Computed band gap, volume per atom and density for crystals with the rock-salt structure

For 9 crystals with the rock-salt structure, the band gap, volume per atom and density given below were calculated at the PBE+D3(BJ) level using the unnamed plane-wave code.

| crystal | band gap (eV) | volume per atom (Å³) | density (g/cm³) |
|---|---|---|---|
| AgI | 0.55 | 27.4 | 7.11 |
| SnS | 0.66 | 24.0 | 5.22 |
| TaC | 0.00 | 11.0 | 14.60 |
| InP | 0.00 | 20.4 | 5.93 |
| ZrS | 0.00 | 17.2 | 5.93 |
| KF | 6.17 | 19.1 | 2.52 |
| ZrB | 0.00 | 14.4 | 5.90 |
| GaSb | 0.00 | 23.3 | 6.83 |
| CaS | 2.29 | 22.4 | 2.68 |

Density and band gap broadly run against each other in this set, with a higher density usually matched by a smaller band gap. The tendency does not hold for AgI and ZrB. Although AgI has a higher density (7.11 g/cm³, against 5.90 g/cm³ for ZrB), its band gap of 0.55 eV is larger than the 0.00 eV of ZrB. The highest density in the table belongs to TaC (14.60 g/cm³). The lowest belongs to KF (2.52 g/cm³).